Calculated values of mean nearest-neighbour distance and surface energy follow for 8 films with (10-10) faces. Method: MEAM. Program: LAMMPS.

```
crystal       crystal structure    film  mean nearest-neighbour distance (Å)  surface energy (J/m²)
NiPt(10-10)                R-3m   6.2 Å                               2.5242                   1.87
Y(10-10)                    hcp  15.6 Å                               3.5763                   1.59
Ti(10-10)                P6/mmm  18.5 Å                               2.7268                   2.77
Ni2Pd(10-10)          CdI2 type  11.4 Å                               2.4879                   1.55
Al(10-10)                   hcp   9.8 Å                               2.7808                   0.61
FePd(10-10)                R-3m   6.2 Å                               2.5894                   1.97
CoPd(10-10)               P-3m1   4.5 Å                               2.4971                   1.70
Pd(10-10)                   hcp  18.8 Å                               2.7109                   1.44
```

At the top of the range in surface energy stands Ti(10-10), with 2.77 J/m². At the bottom stands Al(10-10), with 0.61 J/m². In this set, the surface energy does not follow the mean nearest-neighbour distance in any clear way. For Ti(10-10) and Pd(10-10) the mean nearest-neighbour distance is nearly equal, 2.7268 Å against 2.7109 Å, whilst the surface energy is 2.77 J/m² against 1.44 J/m².